Results for crystals with the zinc-blende structure: lattice parameters a

For 18 crystals with the zinc-blende structure, the lattice parameters a were calculated with PBE, using VASP. The results are given in the table below. The mean atomic masses are obtained from the formulas, not from the calculations.

```
crystal,a (Å),mean atomic mass (u)
CuW,5.43,123.7
PbO,5.66,111.6
MgRe,5.99,105.3
BaS,7.06,84.7
InP,5.96,72.9
AgCl,6.05,71.7
MoS,5.48,64.0
NbH,4.45,47.0
GaF,5.64,44.4
CoSi,5.09,43.5
GaO,4.87,42.9
GaN,4.55,41.9
ScS,5.76,38.5
AlN,4.40,20.5
BN,3.63,12.4
NaH,5.19,12.0
LiBe,5.40,8.0
BeH,3.66,5.0
```

The lattice parameter a is largest for BaS, at 7.06 Å, and smallest for BN, at 3.63 Å. The table shows a tendency for the mean atomic mass to be higher in crystals whose lattice parameter a is larger. An exception is found in AgCl and CuW: although the lattice parameter a of AgCl is larger (6.05 Å against 5.43 Å), its mean atomic mass is lower than that of CuW (71.7 u against 123.7 u). For PbO and ScS, the lattice parameter a is nearly equal (5.66 Å and 5.76 Å), while the mean atomic mass differs markedly (111.6 u and 38.5 u).